Results for crystals of space group I-4: Poisson's ratio, electronic permittivity, volume per atom and Young's modulus

The table lists the Poisson's ratio, electronic permittivity, volume per atom and Young's modulus of 14 crystals of space group I-4. All values were calculated with PBEsol in the unnamed plane-wave code. Some of these crystals exist only on paper. Calculations of this kind do not show which can be made.

```
crystal     Poisson's ratio  electronic relative permittivity  volume per atom (Å³)  Young's modulus (GPa)
Na2AlGaS4            0.3560                              4.45                22.360                  30.98
GaAgSiSe4            0.2897                              7.86                24.564                  45.69
Ga2CdSe4             0.2653                              7.79                25.250                  51.50
LiAgB2Te4            0.3235                              9.82                23.071                  58.27
ZnAlGaSe4            0.2469                              7.25                23.546                  64.34
ZrHf5N8              0.4189                              6.73                15.248                  64.85
Zn4BeSe5             0.2920                              7.10                21.120                  84.45
MgCdGe2P4            0.2964                             11.12                22.014                  86.80
AlCu2BSe4            0.3055                              9.12                18.844                  99.80
MgZnSiGeP4           0.2854                             10.43                20.270                 102.11
Ga5AsP4              0.2414                             11.10                20.581                 126.74
YScV2O8              0.3456                              5.60                10.947                 149.98
ScAl2InN4            0.3163                              6.02                12.443                 185.67
Mg2SiGeN4            0.2785                              4.82                11.175                 221.62
```

Crystals with a higher Young's modulus mostly have a smaller volume per atom. Ga5AsP4 and ZrHf5N8 break the tendency. With 126.74 GPa, the Young's modulus of Ga5AsP4 is higher than the 64.85 GPa of ZrHf5N8. Its volume per atom, 20.581 Å³, is larger than the 15.248 Å³ of ZrHf5N8. For Mg2SiGeN4, the Young's modulus is 221.62 GPa. No other crystal here reaches that. At the other end stands Na2AlGaS4, with 30.98 GPa.